Computed lattice parameters a for a set of crystals of the CsCl type

For 10 crystals of the CsCl type, the lattice parameters a were computed with RPBE. The program used was VASP. The table summarises the results. The mean atomic mass is included for comparison. It is fixed by the formula and is not a computed result.

```
crystal  a (Å)  mean atomic mass (u)
PbTe     4.054                 167.4
YSb      3.842                 105.3
PbSe     3.832                 143.1
PbS      3.700                 119.6
ScAl     3.411                  36.0
InPd     3.338                 110.6
TiAl     3.211                  37.4
AlP      3.133                  29.0
AlRu     3.021                  64.0
AlFe     2.891                  41.4
```

The lattice parameter a ranges from 2.891 Å for AlFe to 4.054 Å for PbTe. There is a general tendency for the lattice parameter a to be larger where the mean atomic mass is higher. Not every crystal fits this picture. For AlRu the mean atomic mass is 64.0 u, which is higher than the 36.0 u of ScAl, but for ScAl the lattice parameter a is 3.411 Å, and that of AlRu, 3.021 Å, is smaller. In the series PbS 3.700 Å, PbSe 3.832 Å, PbTe 4.054 Å, a single element is replaced by the next one down its group, and each replacement raises the lattice parameter a. If we separate the 5 crystals that contain aluminium from the rest, we find an average lattice parameter a of 3.133 Å for this group and 3.753 Å for the remaining crystals.